For 16 crystals that contain platinum, the density, mean nearest-neighbour distance and density of states near the Fermi level below were calculated with optB86b-vdW in VASP.

```json
[
  {"crystal": "LuPt3", "structure": "Cu3Au type", "density (g/cm³)": 18.91, "mean nearest-neighbour distance (Å)": 2.8686, "DOS within 0.2 eV of the Fermi level (states/eV per atom)": 0.7},
  {"crystal": "YZrPt4", "structure": "F-43m", "density (g/cm³)": 14.75, "mean nearest-neighbour distance (Å)": 2.8259, "DOS within 0.2 eV of the Fermi level (states/eV per atom)": 0.6},
  {"crystal": "FePt3", "structure": "Cu3Au type", "density (g/cm³)": 18.13, "mean nearest-neighbour distance (Å)": 2.7483, "DOS within 0.2 eV of the Fermi level (states/eV per atom)": 1.2},
  {"crystal": "PtTe2", "structure": "CdI2 type", "density (g/cm³)": 9.95, "mean nearest-neighbour distance (Å)": 2.7196, "DOS within 0.2 eV of the Fermi level (states/eV per atom)": 0.4},
  {"crystal": "SrGa2Pt3", "structure": "P6/mmm", "density (g/cm³)": 12.18, "mean nearest-neighbour distance (Å)": 2.6932, "DOS within 0.2 eV of the Fermi level (states/eV per atom)": 0.3},
  {"crystal": "NiPtSn2", "structure": "P-3m1", "density (g/cm³)": 10.87, "mean nearest-neighbour distance (Å)": 2.6356, "DOS within 0.2 eV of the Fermi level (states/eV per atom)": 0.4},
  {"crystal": "Al2CuPt3", "structure": "P4/mmm", "density (g/cm³)": 13.74, "mean nearest-neighbour distance (Å)": 2.6214, "DOS within 0.2 eV of the Fermi level (states/eV per atom)": 0.3},
  {"crystal": "AlPt", "structure": "P2_13", "density (g/cm³)": 12.58, "mean nearest-neighbour distance (Å)": 2.6128, "DOS within 0.2 eV of the Fermi level (states/eV per atom)": 0.2},
  {"crystal": "FeCo2Pt", "structure": "P2/m", "density (g/cm³)": 12.47, "mean nearest-neighbour distance (Å)": 2.5738, "DOS within 0.2 eV of the Fermi level (states/eV per atom)": 0.9},
  {"crystal": "Ni3Pt", "structure": "Cu3Au type", "density (g/cm³)": 12.91, "mean nearest-neighbour distance (Å)": 2.5653, "DOS within 0.2 eV of the Fermi level (states/eV per atom)": 1.7},
  {"crystal": "TiPtSiGe", "structure": "Pmn2_1", "density (g/cm³)": 8.84, "mean nearest-neighbour distance (Å)": 2.5419, "DOS within 0.2 eV of the Fermi level (states/eV per atom)": 0.4},
  {"crystal": "PdPtSiGe", "structure": "Pmn2_1", "density (g/cm³)": 10.54, "mean nearest-neighbour distance (Å)": 2.4674, "DOS within 0.2 eV of the Fermi level (states/eV per atom)": 0.3},
  {"crystal": "Pt3IrSi4", "structure": "Pm", "density (g/cm³)": 12.34, "mean nearest-neighbour distance (Å)": 2.4220, "DOS within 0.2 eV of the Fermi level (states/eV per atom)": 0.2},
  {"crystal": "NiPtSiGe", "structure": "Pmn2_1", "density (g/cm³)": 10.12, "mean nearest-neighbour distance (Å)": 2.3850, "DOS within 0.2 eV of the Fermi level (states/eV per atom)": 0.3},
  {"crystal": "CuPtSeO", "structure": "R3m", "density (g/cm³)": 10.18, "mean nearest-neighbour distance (Å)": 2.0892, "DOS within 0.2 eV of the Fermi level (states/eV per atom)": 0.7},
  {"crystal": "ZnPtSeO", "structure": "R3m", "density (g/cm³)": 9.64, "mean nearest-neighbour distance (Å)": 2.0760, "DOS within 0.2 eV of the Fermi level (states/eV per atom)": 0.4}
]
```

The mean nearest-neighbour distance tends to be larger where the density is higher. Compare Ni3Pt and PtTe2: the density is 12.91 g/cm³ against 9.95 g/cm³, the mean nearest-neighbour distance 2.5653 Å against 2.7196 Å, so Ni3Pt combines a higher density with a mean nearest-neighbour distance that is smaller. LuPt3 has the largest mean nearest-neighbour distance in the table (2.8686 Å), and ZnPtSeO has the smallest (2.0760 Å).